Crystals that contain oxygen compared by mean nearest-neighbour distance and density

For 11 crystals that contain oxygen we give the mean nearest-neighbour distance and density. All values were computed with BKS using LAMMPS.

<table>
<tr><th>crystal</th><th>mean nearest-neighbour distance (Å)</th><th>density (g/cm³)</th></tr>
<tr><td>SiO2 (I-4m2)</td><td>1.605</td><td>1.54</td></tr>
<tr><td>SiO2 (P6_522)</td><td>1.604</td><td>1.83</td></tr>
<tr><td>SiO2 (P6_322)</td><td>1.604</td><td>1.97</td></tr>
<tr><td>SiO2 (Fd-3m)</td><td>1.604</td><td>1.96</td></tr>
<tr><td>SiO2 (I4/mmm)</td><td>1.603</td><td>1.90</td></tr>
<tr><td>SiO2 (Cmce)</td><td>1.603</td><td>1.90</td></tr>
<tr><td>SiO2 (P6_222)</td><td>1.600</td><td>2.41</td></tr>
<tr><td>SiO2 (C222_1)</td><td>1.599</td><td>2.25</td></tr>
<tr><td>SiO2 (C2)</td><td>1.598</td><td>1.89</td></tr>
<tr><td>SiO2 (Pccn)</td><td>1.597</td><td>2.44</td></tr>
<tr><td>SiO2 (P3_121)</td><td>1.596</td><td>2.61</td></tr>
</table>

The mean nearest-neighbour distance tends to fall as the density rises. SiO2 (P6_322) and SiO2 (C2) go against this: SiO2 (P6_322) has the higher density (1.97 g/cm³ against 1.89 g/cm³), yet its mean nearest-neighbour distance is larger (1.604 Å against 1.598 Å). The mean nearest-neighbour distance ranges from 1.596 Å for SiO2 (P3_121) to 1.605 Å for SiO2 (I-4m2).